This table covers 9 crystals that contain scandium. Their elastic constant C33, Poisson's ratio and elastic constant C12 were obtained from calculations with PBEsol in the unnamed code.

| crystal | structure | C33 (GPa) | Poisson's ratio | C12 (GPa) |
|---|---|---|---|---|
| Sc3O | P6_322 | 171.80 | 0.257 | 62.43 |
| Sc2AlN3 | I4/mmm | 407.84 | 0.195 | 68.08 |
| Sc2InN3 | I4/mmm | 336.54 | 0.229 | 84.67 |
| ScTl3C3 | P6_3/mmc | 105.73 | 0.298 | 102.49 |
| ScGa3C3 | P6_3/mmc | 269.44 | 0.193 | 104.53 |
| Sc2HfN3 | P-3m1 | 457.73 | 0.193 | 111.26 |
| Sc2ZrN3 | P-3m1 | 449.81 | 0.198 | 112.57 |
| ScIn3C3 | P6_3/mmc | 181.04 | 0.254 | 112.72 |
| Sc2AlGaN4 | I-4 | 187.08 | 0.349 | 139.25 |

In these crystals, the Poisson's ratio and the elastic constant C12 do not appear to be related in any clear way.